Mean nearest-neighbour distances of crystals that contain carbon

Calculated values, PBEsol in GPAW: mean nearest-neighbour distances for 12 crystals that contain carbon, one row per crystal. The mean atomic mass is fixed by the formula, so it is not part of the calculated results.

```
crystal	mean nearest-neighbour distance (Å)	mean atomic mass (u)
Y3AlC (Pm-3m)	2.6174	61.14
ScZnGaC2 (P-4m2)	2.2103	40.82
SiC2 (P3m1)	1.7184	17.37
TiC (zinc blende)	2.0299	29.94
CO2 (P6_3/mmc)	1.3659	14.67
KCdCClO3 (P-6m2)	1.8776	35.28
Ta3Nb4WC4 (P3m1)	2.1660	95.53
Zr6C5 (C2/m)	2.2556	55.22
Si2C (P-3m1)	1.9986	22.73
Nb2VC3 (P-3m1)	2.1596	45.46
W3SnC (Pm-3m)	2.2654	136.45
ZrTaInC (P-6m2)	2.4256	99.75
```

I see a tendency for the mean nearest-neighbour distance to be larger where the mean atomic mass is higher. Compare Ta3Nb4WC4 and Zr6C5. The mean atomic mass of Ta3Nb4WC4 is higher (95.53 u against 55.22 u), and still its mean nearest-neighbour distance is smaller (2.1660 Å against 2.2556 Å). Y3AlC has the largest mean nearest-neighbour distance in the table (2.6174 Å), and CO2 has the smallest mean nearest-neighbour distance (1.3659 Å).